Crystals of two elements: mean nearest-neighbour distance and density

This table holds the mean nearest-neighbour distance and density of 11 crystals of two elements. The numbers come from LDA calculations run in CP2K. The mean atomic mass does not come from the calculations. You can get it from the formula alone.

| crystal | mean atomic mass (u) | mean nearest-neighbour distance (Å) | density (g/cm³) |
|---|---|---|---|
| BN (R3m) | 12.41 | 1.44 | 2.37 |
| Si7Sn (P-43m) | 39.41 | 2.37 | 3.12 |
| Fe2S3 (R-3c) | 41.57 | 2.20 | 5.36 |
| Cu2C (antifluorite) | 46.37 | 2.11 | 7.93 |
| ZnS (rock salt) | 48.72 | 2.49 | 5.25 |
| Si3Sn (Cmcm) | 50.74 | 2.38 | 3.74 |
| CoNi2 (CdI2 type) | 58.77 | 2.42 | 9.66 |
| InN (P-6m2) | 64.41 | 2.08 | 6.99 |
| Y2Se3 (P-3m1) | 82.95 | 2.79 | 5.51 |
| BiS2 (C2/m) | 91.03 | 2.45 | 6.61 |
| InTe (P6_3/mmc) | 121.21 | 2.79 | 5.83 |

Crystals with a higher mean atomic mass tend to have a larger mean nearest-neighbour distance as well. Not all crystals follow it. InN has a higher mean atomic mass than Si7Sn, 64.41 u versus 39.41 u. Its mean nearest-neighbour distance, however, is smaller: 2.08 Å versus 2.37 Å. CoNi2 and ZnS are also an exception. CoNi2 has the higher mean atomic mass (58.77 u against 48.72 u). But its mean nearest-neighbour distance is smaller: 2.42 Å against 2.49 Å.